Density, shear modulus and longitudinal speed of sound for a set of crystals that contain nitrogen

For 8 crystals that contain nitrogen, the density, shear modulus and longitudinal speed of sound were calculated with PET-MAD-S 1.6, using UPET 0.3.1, and are collected in the table that follows.

| crystal | density (g/cm³) | shear modulus (GPa) | longitudinal speed of sound (km/s) |
|---|---|---|---|
| Ti2VCN2 (C2/m) | 5.477 | 155.9 | 9.34 |
| Sc2GaN3 (P4/mmm) | 5.184 | 152.1 | 8.86 |
| Sc4CN3 (Pm-3m) | 4.192 | 148.3 | 9.51 |
| HfTiCN (P3m1) | 9.556 | 140.7 | 6.65 |
| Ti2Nb2CN3 (I4/mmm) | 6.715 | 133.7 | 8.12 |
| YGa4N5 (R-3m) | 7.000 | 109.8 | 7.29 |
| ScAlGa2N4 (Pm) | 4.683 | 84.8 | 7.89 |
| In5Sb2AsN2 (C2) | 6.296 | 29.9 | 4.17 |

The highest density in the table belongs to HfTiCN (9.556 g/cm³), the lowest to Sc4CN3 (4.192 g/cm³). In most cases, the crystals whose longitudinal speed of sound is higher are those whose density is lower. The tendency does not hold in every case. Compare Ti2VCN2 and ScAlGa2N4: the former has the higher longitudinal speed of sound (9.34 km/s against 7.89 km/s), but its density is higher (5.477 g/cm³ against 4.683 g/cm³).